Unnamed-code calculations with r2SCAN gave the mean nearest-neighbour distance and density of the 10 crystals that contain osmium in the table. The mean atomic mass is taken from the formula, not computed. Calculations of this kind do not show whether all of these crystals can be made. Some exist only on paper.

```
crystal             mean nearest-neighbour distance (Å)  mean atomic mass (u)  density (g/cm³)
HfOs2 (P6_3/mmc)                                 2.6938                   186           18.740
OsGe (P2_13)                                     2.4353                   131           14.803
Al3Os2 (I4/mmm)                                  2.5605                    92           11.216
OsC2 (Pmmn)                                      1.6040                    71           10.602
OsP2 (Immm)                                      2.4428                    84            9.229
CsOs2O6 (Fd-3m)                                  2.0463                    68            7.740
CsRbOs4O12 (I-4m2)                               2.0305                    65            7.499
SrZnOsO4 (I4mm)                                  1.9804                    58            7.490
LiOsSn2O6 (Fm-3m)                                2.0653                    53            7.418
CsNaOs4O12 (I-4m2)                               2.0257                    62            7.149
```

Crystals with a larger mean nearest-neighbour distance tend to have a higher mean atomic mass. The tendency fails for LiOsSn2O6 compared with OsC2. Its mean nearest-neighbour distance is larger (2.0653 Å against 1.6040 Å), but its mean atomic mass is lower (53 u against 71 u). Of all entries, HfOs2 reaches the largest mean nearest-neighbour distance, 2.6938 Å, while OsC2 has the smallest mean nearest-neighbour distance, 1.6040 Å.